For 13 crystals that contain oxygen we computed the band gaps with DD-RSH-CAM in VASP 6.6.1, and the results are collected in the table. The crystal structures were relaxed beforehand with r2SCAN, a different method from the one used for these values. The mean atomic mass in the table is not a result of the calculations but follows directly from the formula.

| crystal | band gap (eV) | mean atomic mass (u) |
|---|---|---|
| Ba3P2O8 (R-3m) | 9.22 | 46.3 |
| Sr2SiO4 (I4/mmm) | 7.56 | 38.2 |
| SrMoO4 (I4_1/a) | 7.03 | 41.3 |
| BaCaO4 (Cmmm) | 6.46 | 40.2 |
| BaSrO4 (Cmmm) | 6.31 | 48.2 |
| SrO (rock salt) | 6.20 | 51.8 |
| LaYAl2O6 (P4/mmm) | 5.62 | 37.8 |
| BaSrScNbO6 (R3) | 5.41 | 45.9 |
| Ba2SrO3 (Cmcm) | 5.30 | 68.4 |
| ScVO4 (I4_1/a) | 5.09 | 26.6 |
| Ba2ZrTiO6 (Fm-3m) | 4.99 | 51.0 |
| BaTiO3 (Amm2) | 4.87 | 46.6 |
| Nb2MoO8 (Cmm2) | 3.23 | 37.3 |

The largest band gap belongs to Ba3P2O8 (9.22 eV), the smallest band gap to Nb2MoO8 (3.23 eV). We looked for a trend between the band gap and the mean atomic mass here and found none worth stating.